**Calculated mean nearest-neighbour distances: crystals of four elements**

The table below collects the mean nearest-neighbour distances for 18 crystals of four elements, computed with PBE in VASP. As for the mean atomic mass, that's read straight off the formula rather than computed.

<table>
<tr><th>crystal</th><th>mean nearest-neighbour distance (Å)</th><th>mean atomic mass (u)</th></tr>
<tr><td>K4ZnAsP (R3m)</td><td>2.89</td><td>47</td></tr>
<tr><td>InAu2PdSn (P3m1)</td><td>2.77</td><td>147</td></tr>
<tr><td>Hf2TiTaSi4 (Pmm2)</td><td>2.66</td><td>87</td></tr>
<tr><td>Zn2CdSbP (P4mm)</td><td>2.66</td><td>79</td></tr>
<tr><td>MnFe3CoPd3 (Pmm2)</td><td>2.61</td><td>75</td></tr>
<tr><td>ScGa2InS6 (P-3m1)</td><td>2.49</td><td>49</td></tr>
<tr><td>Hf2Ni2Si3Ge (Pm)</td><td>2.46</td><td>79</td></tr>
<tr><td>NiAg2PtSi4 (Pm)</td><td>2.39</td><td>73</td></tr>
<tr><td>ZnCu2SiSe4 (I-4)</td><td>2.38</td><td>67</td></tr>
<tr><td>Ti4AlCdC2 (P-6m2)</td><td>2.33</td><td>44</td></tr>
<tr><td>Ti4ZnGaC2 (P-6m2)</td><td>2.30</td><td>44</td></tr>
<tr><td>Cs2Al2SO3 (R-3m)</td><td>2.26</td><td>50</td></tr>
<tr><td>Ca2TaSnO6 (P4/mmm)</td><td>2.18</td><td>48</td></tr>
<tr><td>K2TaSbO6 (P4/mmm)</td><td>2.17</td><td>48</td></tr>
<tr><td>NbVCN (P3m1)</td><td>2.15</td><td>42</td></tr>
<tr><td>MgAl4SnO8 (F-43m)</td><td>1.98</td><td>27</td></tr>
<tr><td>MnFeSb2O6 (R3)</td><td>1.95</td><td>45</td></tr>
<tr><td>Mg4NbInO8 (I-4)</td><td>1.91</td><td>31</td></tr>
</table>

If we look down the mean nearest-neighbour distance column, K4ZnAsP has the largest mean nearest-neighbour distance, 2.89 Å, while Mg4NbInO8 has the smallest mean nearest-neighbour distance, 1.91 Å. Most of the time, the crystal with the higher mean atomic mass is also the one with the larger mean nearest-neighbour distance. Take Hf2Ni2Si3Ge and K4ZnAsP, though. The mean atomic mass of Hf2Ni2Si3Ge is higher, 79 u to 47 u, but its mean nearest-neighbour distance, at 2.46 Å, is smaller than the 2.89 Å of K4ZnAsP. Calculations like these do not tell us whether every one of these crystals can actually be made, and some exist only on paper.